### Crystals that contain platinum: elastic constant C13, elastic constant C12, elastic constant C33 and elastic constant C44

For 7 crystals that contain platinum, we collect here the elastic constant C13, elastic constant C12, elastic constant C33 and elastic constant C44 as obtained from EAM calculations carried out in LAMMPS.

| crystal | C13 (GPa) | C12 (GPa) | C33 (GPa) | C44 (GPa) |
|---|---|---|---|---|
| Fe2Ni3Pt3 (P4mm) | 175.0 | 154 | 183.7 | 97 |
| Ni2PdPt (P4/mmm) | 165.4 | 123 | 214.6 | 85 |
| Ni3Pd2Pt3 (P4mm) | 183.7 | 186 | 235.2 | 88 |
| Ni2PdPt (I-4m2) | 182.0 | 187 | 255.2 | 80 |
| Co3Ni3Pt (R3m) | 117.8 | 140 | 298.9 | 57 |
| Co2Ni9Pt (P-3m1) | 114.8 | 140 | 341.2 | 67 |
| Fe3CoNiPt (P3m1) | 126.6 | 157 | 358.1 | 66 |

Of all entries, Fe2Ni3Pt3 shows the highest elastic constant C44 and Co3Ni3Pt the lowest. In most cases, a crystal with a higher elastic constant C33 than another has a lower elastic constant C44. Among the departures from this tendency is Ni3Pd2Pt3. Its elastic constant C33 of 235.2 GPa exceeds the 214.6 GPa of Ni2PdPt (P4/mmm), whereas its elastic constant C44 (88 GPa) is higher than the 85 GPa found for Ni2PdPt (P4/mmm).